# A table of band gap, refractive index and volume per atom for crystals that contain potassium

I calculated the band gap, refractive index and volume per atom of 7 crystals that contain potassium with PBEsol, using VASP, and the values are collected below.

```
crystal    structure  band gap (eV)  long-wavelength refractive index  volume per atom (Å³)
KTlO            C2/m            1.1                             2.277                  23.0
KLiTaNbO6         C2            3.8                             1.975                  13.7
KF         rock salt            6.1                             1.421                  18.7
K3NaCr2O8      P-3m1            3.0                             1.688                  15.7
KO          P6_3/mmc            2.2                             1.633                  17.7
K2NaCl3        P-3m1            5.0                             1.567                  27.4
KAlMo2O8       P-3m1            3.9                             1.761                  15.7
```

Crystals with a larger band gap mostly have a lower refractive index. This does not hold for KLiTaNbO6 and KO. With 3.8 eV against 2.2 eV, KLiTaNbO6 has the larger band gap, yet its refractive index is higher: 1.975 against 1.633. The highest refractive index I found is that of KTlO (2.277). The lowest refractive index is that of KF (1.421). With PBEsol, calculated band gaps usually come out smaller than measured values.